The table lists the band gaps of 6 crystals of space group P-4m2, calculated with rSCAN in Quantum ESPRESSO 7.5. The geometries come from an earlier relaxation with PBEsol. Unlike the other columns, the mean atomic mass was not calculated but taken from the formula.

\begin{tabular}{lrr}
\hline
crystal & mean atomic mass (u) & band gap (eV) \\
\hline
ZnBeS2 & 34.6 & 3.498 \\
MgZnO2 & 30.4 & 2.508 \\
ScNbO4 & 33.6 & 2.293 \\
YNbO4 & 41.0 & 2.097 \\
CdZnS2 & 60.5 & 1.873 \\
LaNbO4 & 49.3 & 1.786 \\
\hline
\end{tabular}

A larger band gap generally goes with a lower mean atomic mass, although not in every case. A departure from this pattern appears for ZnBeS2 and MgZnO2. The band gap is larger for ZnBeS2 (3.498 eV) than for MgZnO2 (2.508 eV), yet the mean atomic mass is higher for ZnBeS2 (34.6 u) than for MgZnO2 (30.4 u). Of all crystals listed, ZnBeS2 has the largest band gap (3.498 eV), while LaNbO4 has the smallest band gap (1.786 eV). Moving one element down its group gives the series ScNbO4 2.293 eV, YNbO4 2.097 eV, LaNbO4 1.786 eV, and the band gap drops at every step.